### Calculated densities of crystals of two elements

The table holds densities for 7 crystals of two elements. The values come from PBE calculations run in the unnamed plane-wave code. The mean atomic mass column follows directly from each formula.

| crystal | mean atomic mass (u) | density (g/cm³) |
|---|---|---|
| Mo2Sn (rutile) | 104 | 7.55 |
| Nb2Br (I4_1/amd) | 89 | 7.41 |
| AlRu (CsCl type) | 64 | 7.85 |
| Ga3O (Cu3Au type) | 56 | 5.82 |
| GaP (R-3m) | 50 | 3.98 |
| Sc4Al (P6_3/mmc) | 41 | 2.96 |
| SiB (P4/mmm) | 19 | 2.96 |

Density and mean atomic mass tend to rise together in this table. The tendency fails for AlRu and Mo2Sn. Although AlRu has the higher density (7.85 g/cm³ against 7.55 g/cm³), its mean atomic mass is lower (64 u against 104 u). The volume per atom of Mo2Sn is 22.8 Å³, that of AlRu only 13.5 Å³. This outweighs the heavier atoms of Mo2Sn, which is therefore the less dense crystal.